This table covers 12 boron vacancies in crystals that contain boron. It shows defect formation energy and density of states near the Fermi level. These were computed with PBE, using GPAW.

```
crystal  crystal structure                                     defect  defect formation energy (eV)  DOS within 0.4 eV of the Fermi level (states/eV per atom)
NiB                   Cmcm                B vacancy, cell of 23 atoms                          0.13                                                      0.365
LaB4C2                Amm2  B vacancy (5-fold site), cell of 27 atoms                          0.17                                                      0.102
LiGeB4                Pmmm  B vacancy (site 2 of 2), cell of 23 atoms                          0.81                                                      0.218
Ru2B3             P6_3/mmc  B vacancy (3-fold site), cell of 39 atoms                          1.15                                                      0.252
YB4                 P4/mbm  B vacancy (site 1 of 3), cell of 39 atoms                          2.03                                                      0.176
TiFeB2              Pmn2_1  B vacancy (9-fold site), cell of 31 atoms                          2.24                                                      0.590
WB2               P6_3/mmc  B vacancy (site 1 of 3), cell of 47 atoms                          2.54                                                      0.307
NbWB4                P-6m2  B vacancy (site 2 of 6), cell of 47 atoms                          2.88                                                      0.273
ScVB4                 Pmmm  B vacancy (site 2 of 2), cell of 23 atoms                          3.03                                                      0.334
HfB2                P6/mmm                B vacancy, cell of 23 atoms                          3.60                                                      0.242
ZrB2                P6/mmm                B vacancy, cell of 23 atoms                          3.78                                                      0.266
Zn3BN3              P4/mmm                B vacancy, cell of 27 atoms                          4.31                                                      0.278
```

Knowing the density of states near the Fermi level of a crystal here does not help to guess its defect formation energy. The highest defect formation energy in the table belongs to the B vacancy in Zn3BN3. The lowest belongs to the B vacancy in NiB.